**Calculated elastic constant C12 and elastic constant C13 of crystals of space group P6/mmm**

Below are 11 crystals of space group P6/mmm with their elastic constant C12 and elastic constant C13, as calculated using MACE with MACE-MPA-0.

```
crystal     C12 (GPa)  C13 (GPa)
HfCo3P2         160.2      145.1
FeNiSn2          86.7       53.7
In2Ni3Au         89.6       59.6
Y3ScB8           59.4       75.4
ScFe5            67.7       72.4
CaZrNi6Si4       70.8       88.3
TaCu2           136.2      130.5
BaGe5            53.9       22.1
ScCo5           121.0      116.6
MnB2            188.8      147.9
KMg9Co2          14.4       23.4
```

Where elastic constant C12 is higher, elastic constant C13 is usually higher too. Compare FeNiSn2 with Y3ScB8. The elastic constant C12 of FeNiSn2 is higher (86.7 GPa against 59.4 GPa), yet its elastic constant C13 (53.7 GPa) is lower than that of Y3ScB8 (75.4 GPa).